For 14 crystals that contain zirconium we computed the mean nearest-neighbour distance, formation energy and minimum direct gap with r2SCAN in the unnamed code, and the results are collected in the table. The mean atomic mass is not a calculated property here. It is taken straight from the composition given by the formula.

```
crystal	structure	mean atomic mass (u)	mean nearest-neighbour distance (Å)	formation energy (eV/atom)	minimum direct gap (eV)
BaZrS3	P6_3/mmc	64.9	2.736	-2.09	0.3
KLaZr2Se6	P4/mmm	83.4	2.809	-1.60	0.7
ZrTiCo2Bi2	P-4m2	112.5	2.630	-0.34	1.1
ZrS2	I4_1/amd	51.8	2.543	-1.73	1.2
Zr2GeO6	Immm	39.0	2.099	-2.74	1.5
Zr2TiGeO8	Cmm2	35.9	1.951	-3.07	2.6
CaZr2SnO6	P4/mmm	43.7	2.225	-2.94	3.1
ZrSiN2O	Cc	32.7	1.727	-1.99	3.8
KScZr2O6	Pmm2	36.2	2.092	-3.30	3.9
Sr2ZrHfO6	Amm2	54.1	2.181	-3.58	4.4
ZrGeO4	C2/m	38.0	1.837	-2.67	4.6
ZrO2	I4_1/amd	41.1	2.073	-3.70	4.7
Zr3HfO8	I-42m	48.3	2.067	-3.73	4.8
ZrHfO4	Pmmn	55.6	2.066	-3.74	4.8
```

- If you compare two crystals from the table, the one with the higher mean atomic mass usually also has the larger mean nearest-neighbour distance.
- An example that breaks the trend is ZrHfO4, which has a higher mean atomic mass than Zr2GeO6 (55.6 u and 39.0 u) but a mean nearest-neighbour distance that is smaller (2.066 Å and 2.099 Å).
- The mean nearest-neighbour distance spans the range from 1.727 Å for ZrSiN2O to 2.809 Å for KLaZr2Se6.

A word of caution: whether each of these crystals can be made is not something these calculations show. Some exist only on paper.